# Mean nearest-neighbour distances of crystals of space group F-43m that contain oxygen

We ran PBE+D3(BJ) calculations in CP2K 2026.2 on 6 crystals of space group F-43m that contain oxygen, and what you see in the table are the resulting mean nearest-neighbour distances. The mean atomic mass is set by the formula alone, and the calculations don't enter into it.

```
crystal     mean nearest-neighbour distance (Å)  mean atomic mass (u)
ZnSO4                                     1.560                 26.91
BaCaMgTeO6                                2.153                 42.53
BaSrMgTeO6                                2.165                 47.28
HgSO4                                     1.612                 49.44
BaMgCdTeO6                                2.151                 49.76
ZnIn4CdO8                                 2.147                 54.65
```

Among these crystals, BaSrMgTeO6 has the largest mean nearest-neighbour distance, 2.165 Å, while ZnSO4 has the smallest, 1.560 Å. So here the mean nearest-neighbour distance doesn't follow the mean atomic mass in any obvious way.